### Electron affinity, mean nearest-neighbour distance and minimum direct gap for a set of films that contain indium

Below are the electron affinity, mean nearest-neighbour distance and minimum direct gap of 11 films that contain indium. All values come from calculations with PBEsol in Quantum ESPRESSO 7.5.

| crystal | crystal structure | film | electron affinity (eV) | mean nearest-neighbour distance (Å) | minimum direct gap (eV) |
|---|---|---|---|---|---|
| ScInN2(010) | Pmmn | 4.6 Å | 2.9 | 2.202 | 1.8 |
| ScAlInN3(010) | Imm2 | 8.9 Å | 2.8 | 2.121 | 1.6 |
| InSb(110) | zinc blende | 4.6 Å | 3.8 | 2.781 | 1.3 |
| In2TeC(11-20) | R3m | 3.9 Å | 3.9 | 2.285 | 1.3 |
| Ga3InAs2P2(010) | Cm | 10.0 Å | 4.3 | 2.388 | 1.1 |
| InAlN2(11-20) | – | 8 Å, In at the surface | 4.3 | 1.918 | 1.0 |
| In3SbP2(11-20) | P3m1 | 8.6 Å | 3.9 | 2.574 | 1.0 |
| InCuSe2(11-20) | P3m1 | 6.1 Å | 4.5 | 2.433 | 0.9 |
| Al2GaIn2As5(010) | Cm | 6.2 Å | 4.8 | 2.482 | 0.7 |
| InN(11-20) | wurtzite | 8.8 Å | 5.0 | 2.110 | 0.4 |
| MgTiIn2N4(11-20) | P-6m2 | 5.3 Å | 4.3 | 2.007 | 0.4 |

The mean nearest-neighbour distance ranges from 1.918 Å for InAlN2(11-20) to 2.781 Å for InSb(110). Comparing the minimum direct gap with the mean nearest-neighbour distance, no clear pattern appears in these data.